# Band gaps of crystals of space group Pnma that contain selenium

The band gaps given here for 8 crystals of space group Pnma that contain selenium are calculated values (LDA, GPAW 26.7.0). The structures used in these calculations had previously been relaxed with PBE+D3(BJ). Mean atomic masses were computed from the formula of each crystal and are not results of the calculations.

| crystal | band gap (eV) | mean atomic mass (u) |
|---|---|---|
| BiSeCl | 1.48 | 108 |
| BiSeBr | 1.36 | 123 |
| SbSeI | 1.18 | 109 |
| SbSeBr | 1.10 | 94 |
| InSeBr | 0.90 | 91 |
| Bi2Se3 | 0.77 | 131 |
| BiSbSe3 | 0.65 | 114 |
| P2Se3 | 0.26 | 60 |

Within this table, the band gap cannot be inferred from the mean atomic mass. The two show no clear trend. Of the crystals in the table, BiSeCl has the largest band gap (1.48 eV) and P2Se3 the smallest band gap (0.26 eV).